### Calculated values of mean nearest-neighbour distance and density for crystals of space group R-3m that contain selenium

We calculated the mean nearest-neighbour distance and density of 9 crystals of space group R-3m that contain selenium with PBE in the unnamed code. The table reports the results. The mean atomic mass in the table comes from the chemical formula, not from the calculations.

| crystal | mean nearest-neighbour distance (Å) | mean atomic mass (u) | density (g/cm³) |
|---|---|---|---|
| Li2Pd3Se8S | 2.53 | 71 | 5.4 |
| Sn2SeS3 | 2.63 | 69 | 4.5 |
| Ge2SeS | 2.76 | 64 | 5.0 |
| AgAsSe2 | 2.77 | 85 | 6.5 |
| LiInSe2 | 2.80 | 70 | 5.2 |
| LiErSe2 | 2.84 | 83 | 6.0 |
| Sn2SeS | 2.96 | 87 | 5.5 |
| Pb4SeS3 | 3.02 | 125 | 7.5 |
| Pb2SeS | 3.04 | 131 | 7.6 |

Crystals with a higher density tend to have a higher mean atomic mass as well. One exception is Ge2SeS. Its density of 5.0 g/cm³ exceeds the 4.5 g/cm³ of Sn2SeS3, but its mean atomic mass (64 u) is lower than that of Sn2SeS3 (69 u). Density is mean atomic mass over volume per atom. The atoms of Sn2SeS3 are heavier than those of Ge2SeS. The volume per atom of Sn2SeS3, at 25.38 Å³, exceeds that of Ge2SeS, at 21.35 Å³, by a greater factor. Hence Sn2SeS3 is the less dense of the two. At 7.6 g/cm³, the density of Pb2SeS is the highest in the table. At the other end stands Sn2SeS3, with 4.5 g/cm³. PBE usually gives volumes slightly larger than measured. The densities it gives are therefore slightly too low.